I ran 8 films with (010) faces that contain oxygen through VASP at the r2SCAN level. The table gives their band gap, electron affinity and ionisation energy. I didn't relax the structures with the method used here. They had been relaxed with PBE beforehand.

| crystal | crystal structure | film | band gap (eV) | electron affinity (eV) | ionisation energy (eV) |
|---|---|---|---|---|---|
| TiO2(010) | Pbca | 13.9 Å | 2.6 | 5.5 | 8.133 |
| SnSiO4(010) | Cmmm | 13.0 Å | 1.9 | 5.8 | 7.612 |
| HfSn3O8(010) | Cmmm | 10.3 Å | 1.6 | 5.9 | 7.474 |
| MgHf2O5(010) | Cmcm | 10.4 Å | 4.1 | 3.4 | 7.465 |
| TaNbO5(010) | Cm | 3.9 Å | 3.1 | 3.9 | 7.056 |
| Li2AlGaO4(010) | C2/m | 7.2 Å | 3.1 | 3.0 | 6.116 |
| Ta2O5(010) | Pmmn | 6.6 Å | 2.3 | 3.6 | 5.899 |
| Li2ZrO3(010) | C2/c | 9.1 Å | 3.5 | 2.2 | 5.693 |

The electron affinity ranges from 2.2 eV for Li2ZrO3(010) to 5.9 eV for HfSn3O8(010). There is a rough inverse trend. A larger electron affinity mostly comes with a smaller band gap. It doesn't hold for every pair. TiO2(010) has an electron affinity of 5.5 eV and Ta2O5(010) one of 3.6 eV. Still, the band gap of TiO2(010) (2.6 eV) is larger than that of Ta2O5(010) (2.3 eV).